# Films with (11-20) faces: electron affinity, ionisation energy and minimum direct gap

This section treats 10 films with (11-20) faces. The table gives their electron affinity, ionisation energy and minimum direct gap, each computed with PBE0@PBE in GPAW 26.7.0. All structures enter these calculations after a prior relaxation with PBEsol.

| crystal | crystal structure | film | electron affinity (eV) | ionisation energy (eV) | minimum direct gap (eV) |
|---|---|---|---|---|---|
| AgAuI2(11-20) | R3m | 4.6 Å | 2.7 | 5.9 | 3.3 |
| GaN(11-20) | wurtzite | 8.0 Å | 3.4 | 7.1 | 3.7 |
| ZnHgSeS(11-20) | R3m | 6.1 Å | 3.7 | 6.7 | 2.9 |
| RbKCl2(11-20) | R-3m | 4.5 Å | 0.9 | 7.4 | 6.5 |
| Mg3P2(11-20) | P-3m1 | 10.3 Å | 3.0 | 5.1 | 2.2 |
| LiAlO2(11-20) | R-3m | 8.4 Å | 1.6 | 7.5 | 5.9 |
| AlAs(11-20) | wurtzite | 8.0 Å | 3.3 | 6.3 | 3.0 |
| MgGeN2(11-20) | P3m1 | 9.6 Å | 3.3 | 6.1 | 2.8 |
| Al2AsP(11-20) | R3m | 9.9 Å | 4.2 | 6.3 | 2.6 |
| BaHfS3(11-20) | P3m1 | 6.7 Å | 2.7 | 6.4 | 3.7 |

For the minimum direct gap, RbKCl2(11-20) marks the upper end of the table at 6.5 eV, and Mg3P2(11-20) marks the lower end at 2.2 eV. The table shows a general tendency for the minimum direct gap to rise as the ionisation energy rises. One exception concerns Al2AsP(11-20) and AgAuI2(11-20): Al2AsP(11-20) has the higher ionisation energy, 6.3 eV compared with 5.9 eV, but its minimum direct gap, 2.6 eV, is smaller than the 3.3 eV of AgAuI2(11-20).